### Table of band gap and mean nearest-neighbour distance: crystals that contain lead

For 10 crystals that contain lead, the band gap and mean nearest-neighbour distance were calculated with r2SCAN+rVV10, using the unnamed code. The values are collected below.

```
crystal,structure,band gap (eV),mean nearest-neighbour distance (Å)
Pb6Te3Se2S,Pmm2,0.520,3.07
SiPbS4,P-4m2,0.898,2.33
Pb3TeO6,Cmcm,1.409,2.05
Ge2SnPbF8,P1,4.016,1.98
ZnPbSe2,P3m1,0.788,2.56
Si5Pb3,Pmm2,0.000,2.49
Pb3C,Pm,0.000,2.49
CdPbSe2,P-6m2,0.000,2.69
Hf3PbO8,Immm,1.980,2.09
PbBiClO2,Cmcm,2.463,2.47
```

- The mean nearest-neighbour distance and the band gap tend to run against each other. A larger mean nearest-neighbour distance usually comes with a smaller band gap.
- Compare Pb6Te3Se2S and Si5Pb3: the mean nearest-neighbour distance is 3.07 Å for Pb6Te3Se2S and 2.49 Å for Si5Pb3, while the band gap is 0.520 eV and 0.000 eV. So here the larger mean nearest-neighbour distance goes with the larger band gap.
- The mean nearest-neighbour distance is largest for Pb6Te3Se2S (3.07 Å) and smallest for Ge2SnPbF8 (1.98 Å).